Outward shift of the neighbours and maximum shift of a host atom of selenium vacancies

For 6 selenium vacancies, the outward shift of the neighbours and maximum shift of a host atom were computed at the PET-MAD-S 1.6+D3(BJ) level with UPET. The results are collected in the table.

| crystal | crystal structure | defect | mean outward shift of neighbours (Å) | max. shift of a host atom (Å) |
|---|---|---|---|---|
| ZnPbTeSe | R3m | Se vacancy, cell of 27 atoms | -0.9 | 1.40 |
| Ga2SeS | P3m1 | Se vacancy (site 1 of 2), cell of 31 atoms | -0.3 | 0.28 |
| Sb2Se3 | Pnma | Se vacancy (3-fold site), cell of 39 atoms | -0.2 | 0.60 |
| W2SeS3 | P3m1 | Se vacancy, cell of 23 atoms | 0.0 | 0.03 |
| SnSeS | P3m1 | Se vacancy (site 1 of 4), cell of 35 atoms | 0.1 | 0.59 |
| As2Se3 | C2/m | Se vacancy (site 2 of 3), cell of 29 atoms | 0.1 | 0.64 |

The maximum shift of a host atom and the outward shift of the neighbours do not appear to be related in any clear way here.